Calculated gap between filled and empty levels and defect formation energy of point defects in crystals that contain calcium

For 10 point defects in crystals that contain calcium, the gap between filled and empty levels and defect formation energy were calculated with r2SCAN, using VASP. The results are gathered in the table below.

| crystal | crystal structure | defect | gap between filled and empty levels (eV) | defect formation energy (eV) |
|---|---|---|---|---|
| CaMo2PbO8 | I-4 | Ca-on-Mo antisite (site 2 of 2), cell of 24 atoms | 1.9 | 4.776 |
| CaCN2 | R-3m | C vacancy, cell of 51 atoms | 1.8 | 3.379 |
| Ca3SnSe4 | Pmmm | Ca-on-Sn antisite, cell of 32 atoms | 1.6 | -3.901 |
| Ca2Be4As3P | Cm | P-on-As antisite (site 3 of 3), cell of 50 atoms | 0.9 | -0.216 |
| Ca2Mg4Bi3As | P3m1 | Mg-on-Ca antisite (6-fold site), cell of 30 atoms | 0.8 | 2.025 |
| Na3CaYSe4 | P-43m | Ca-on-Na antisite, cell of 36 atoms | 0.0 | 0.330 |
| BaCaAu2Sb2 | P-3m1 | Ca vacancy, cell of 23 atoms | 0.0 | 3.474 |
| CaGaGeH | P3m1 | H interstitial, cell of 37 atoms | 0.0 | 1.333 |
| CaC2 | I4/mmm | Ca vacancy, cell of 47 atoms | 0.0 | 8.948 |
| CaB6 | Pm-3m | B vacancy, cell of 55 atoms | 0.0 | 4.728 |

In this table the defect formation energy and the gap between filled and empty levels show no clear relation to each other. The Ca-on-Mo antisite in CaMo2PbO8 and the B vacancy in CaB6 have nearly the same defect formation energy (4.776 eV and 4.728 eV), but clearly different gaps between filled and empty levels: 1.9 eV and 0.0 eV.

Each defect is neutral, and its energy is calculated for an exchange of atoms with the pure elements.